Table of band gaps: crystals that contain chlorine

For this sheet I ran rSCAN calculations in GPAW on 8 crystals that contain chlorine. The table gives the resulting band gaps. I took the crystal structures from earlier relaxations with PBE. I obtained the mean atomic mass from the formula of each crystal, not from the calculations.

| crystal | structure | mean atomic mass (u) | band gap (eV) |
|---|---|---|---|
| Li2ICl | P4/mmm | 44.1 | 5.222 |
| BaHCl | P4/nmm | 57.9 | 3.812 |
| Cs2SnCl6 | Fm-3m | 66.4 | 3.093 |
| Cd2AsCl | P3m1 | 83.8 | 0.000 |
| GaCuAsCl | I2_12_12_1 | 60.9 | 0.495 |
| Li4ICl3 | Pm-3m | 32.6 | 6.015 |
| Li4I3Cl | Pm-3m | 55.5 | 4.878 |
| K2SnCl6 | P4/mnc | 45.5 | 3.135 |

In this table Li4ICl3 has the largest band gap, 6.015 eV, and Cd2AsCl the smallest, 0.000 eV. Crystals with a higher mean atomic mass mostly have a smaller band gap.

The tendency does not hold for BaHCl and K2SnCl6: although the mean atomic mass of BaHCl (57.9 u) is higher than that of K2SnCl6 (45.5 u), the band gap of BaHCl (3.812 eV) is larger than that of K2SnCl6 (3.135 eV). Of the crystals in the table, 3 contain iodine. Their mean band gap is 5.372 eV, against 2.107 eV for the remaining ones.